Below are the calculated formation energy, density and band gap of 18 crystals of space group R32 that contain boron. All values were obtained with PBEsol in VASP.

```json
[
  {"crystal": "PrSc3B4O12", "formation energy (eV/atom)": -3.103, "density (g/cm³)": 3.9, "band gap (eV)": 0.223},
  {"crystal": "SrSc2B2O7", "formation energy (eV/atom)": -3.025, "density (g/cm³)": 2.6, "band gap (eV)": 4.516},
  {"crystal": "SrAl2B2O7", "formation energy (eV/atom)": -2.909, "density (g/cm³)": 2.7, "band gap (eV)": 4.670},
  {"crystal": "BaAl2B2O7", "formation energy (eV/atom)": -2.907, "density (g/cm³)": 3.0, "band gap (eV)": 4.721},
  {"crystal": "CsBe2BO3F2", "formation energy (eV/atom)": -2.888, "density (g/cm³)": 3.4, "band gap (eV)": 6.063},
  {"crystal": "RbBe2BO3F2", "formation energy (eV/atom)": -2.886, "density (g/cm³)": 2.9, "band gap (eV)": 6.065},
  {"crystal": "KMg2BO3F2", "formation energy (eV/atom)": -2.802, "density (g/cm³)": 2.1, "band gap (eV)": 4.412},
  {"crystal": "Sc2PbB2O7", "formation energy (eV/atom)": -2.655, "density (g/cm³)": 3.6, "band gap (eV)": 4.115},
  {"crystal": "ScInB2O6", "formation energy (eV/atom)": -2.623, "density (g/cm³)": 4.5, "band gap (eV)": 3.653},
  {"crystal": "Al2PbB2O7", "formation energy (eV/atom)": -2.532, "density (g/cm³)": 3.9, "band gap (eV)": 4.424},
  {"crystal": "KBe2BCl2O3", "formation energy (eV/atom)": -2.394, "density (g/cm³)": 2.1, "band gap (eV)": 5.654},
  {"crystal": "KBe2BBr2O3", "formation energy (eV/atom)": -2.298, "density (g/cm³)": 2.9, "band gap (eV)": 4.769},
  {"crystal": "LaFe3B4O12", "formation energy (eV/atom)": -2.147, "density (g/cm³)": 4.4, "band gap (eV)": 0.435},
  {"crystal": "LaCo3B4O12", "formation energy (eV/atom)": -2.055, "density (g/cm³)": 5.0, "band gap (eV)": 0.677},
  {"crystal": "KCd2BO3F2", "formation energy (eV/atom)": -1.929, "density (g/cm³)": 3.4, "band gap (eV)": 2.200},
  {"crystal": "Ca3BBr3N2", "formation energy (eV/atom)": -1.738, "density (g/cm³)": 3.0, "band gap (eV)": 3.213},
  {"crystal": "Ag3BO3", "formation energy (eV/atom)": -0.866, "density (g/cm³)": 7.1, "band gap (eV)": 0.000},
  {"crystal": "PtRh5B6", "formation energy (eV/atom)": -0.355, "density (g/cm³)": 10.6, "band gap (eV)": 0.000}
]
```

Crystals that contain beryllium, 4 in number, average a band gap of 5.638 eV. The rest average 2.661 eV. Crystals with a higher density tend to have a smaller band gap. CsBe2BO3F2 and KMg2BO3F2 run against this tendency: CsBe2BO3F2 has the higher density (3.4 g/cm³ against 2.1 g/cm³), yet its band gap is larger (6.063 eV against 4.412 eV). Al2PbB2O7 and Ca3BBr3N2 form a further exception: Al2PbB2O7 has the higher density (3.9 g/cm³ against 3.0 g/cm³), yet its band gap is larger than that of Ca3BBr3N2 (4.424 eV against 3.213 eV).